**Crystals that contain gallium and their calculated density of states near the Fermi level, density and volume per atom**

The table below lists the density of states near the Fermi level, density and volume per atom of 13 crystals that contain gallium, calculated with PBE in SIESTA. The mean atomic mass was obtained from the formula and not from the calculations.

```
crystal     structure  mean atomic mass (u)  DOS within 0.2 eV of the Fermi level (states/eV per atom)  density (g/cm³)  volume per atom (Å³)
GaIn2Sb3         P3m1                   111                                                       0.03             5.31                  34.7
Ga3Bi2P          Imm2                   110                                                       0.08             6.24                  29.2
Al3GaSb3N          Cm                    66                                                       0.15             4.52                  24.4
SrAl2Ga2         C2/m                    56                                                       0.25             4.20                  22.2
HfGaAs2F        P-6m2                    83                                                       0.12             6.45                  21.5
GaIn4As2N3        R3m                    72                                                       0.17             5.88                  20.3
GaNi2Bi        Pmn2_1                    99                                                       0.64             9.94                  16.5
Zn3Ga2Pt3        Pmm2                   115                                                       0.42            12.59                  15.2
LiGa2Ir       Heusler                    85                                                       0.42             9.81                  14.3
Ga2NiPt        P4/mmm                    98                                                       0.46            11.60                  14.1
AlGaCu6          Pmm2                    60                                                       0.32             7.87                  12.6
BaGaCuH6        F-43m                    31                                                       0.12             4.26                  12.0
Cr3GaN          Pm-3m                    48                                                       1.03             7.11                  11.2
```

The density is highest for Zn3Ga2Pt3 (12.59 g/cm³) and lowest for SrAl2Ga2 (4.20 g/cm³). There is a tendency for the density of states near the Fermi level to increase along with the density: crystals with a higher density mostly have a higher density of states near the Fermi level. Not all crystals follow this pattern. The density is higher for Ga3Bi2P (6.24 g/cm³) than for SrAl2Ga2 (4.20 g/cm³), whereas the density of states near the Fermi level of Ga3Bi2P (0.08 states/eV per atom) is lower than that of SrAl2Ga2 (0.25 states/eV per atom).

Calculations of this kind do not establish whether all of these crystals can be made, and some of them exist only on paper.